### Calculated density of states near the Fermi level and net spin moment per atom of crystals of four elements

The table below lists density of states near the Fermi level and net spin moment per atom for 6 crystals of four elements. All values were calculated at the vdW-DF level with SIESTA 5.4.2.

```
crystal	structure	DOS within 0.2 eV of the Fermi level (states/eV per atom)	net moment per atom (μB)
Sr2ZrRuO6	I4/m	0.31	0.20
Mn2BiSbO6	Cm	0.14	0.80
Sr2HfRuO6	I4/m	0.32	0.20
Ti2BiSbO6	Cm	0.36	0.14
Sr2NbRuO6	I4/m	0.37	0.10
Sr2TiRuO6	I4/m	0.27	0.20
```

The net spin moment per atom and the density of states near the Fermi level broadly move in opposite directions: a larger net spin moment per atom usually comes with a lower density of states near the Fermi level. Mn2BiSbO6 has the largest net spin moment per atom in this set (0.80 μB). The smallest value is that of Sr2NbRuO6 (0.10 μB).